### Table of defect formation energy and maximum gap near the Fermi level for oxygen vacancies in crystals that contain oxygen

For 12 oxygen vacancies in crystals that contain oxygen, the defect formation energy and maximum gap near the Fermi level were calculated with PBE, using the unnamed code. The table collects the results.

```
crystal	crystal structure	defect	defect formation energy (eV)	max. gap near the Fermi level (eV)
FeSbO4	I-4m2	O vacancy (next to 2 Fe and 1 Sb), cell of 35 atoms	2.60	0.55
Zn2SnO4	spinel	O vacancy, cell of 27 atoms	2.41	0.59
Rb2SnO2	P2_12_12_1	O vacancy (4-fold site), cell of 39 atoms	3.76	1.16
MgZnO2	Cm	O vacancy (site 2 of 8), cell of 31 atoms	5.26	1.31
In4AsPO10	P1	O vacancy (site 5 of 10), cell of 31 atoms	2.32	1.55
Ga3InO6	Cm	O vacancy (site 1 of 6), cell of 29 atoms	4.02	1.74
V2ZnO6	C2	O vacancy (site 2 of 3), cell of 35 atoms	3.86	1.87
La2Lu2Y2O9	P3m1	O vacancy (next to 1 Lu and 3 Y), cell of 44 atoms	6.38	1.93
Ti2N2O	Cmc2_1	O vacancy, cell of 29 atoms	6.03	1.94
SiGeO4	P2_1/c	O vacancy (next to 1 Ge and 2 Si), cell of 35 atoms	4.85	2.53
Al3InO6	R3	O vacancy (4-fold site), cell of 39 atoms	4.46	2.57
La2O3	P-3m1	O vacancy (4-fold site), cell of 29 atoms	6.43	3.02
```

The maximum gap near the Fermi level ranges from 0.55 eV for the O vacancy in FeSbO4 to 3.02 eV for the O vacancy in La2O3. As a rule, though not without exceptions, a larger maximum gap near the Fermi level goes with a higher defect formation energy in this table. The O vacancy in V2ZnO6 and the O vacancy in MgZnO2 go against the tendency. With 1.87 eV against 1.31 eV, the maximum gap near the Fermi level of the O vacancy in V2ZnO6 is larger, while its defect formation energy, 3.86 eV, is lower than that of the O vacancy in MgZnO2, 5.26 eV. The defects are neutral, and their energies refer to atoms exchanged with the pure elements.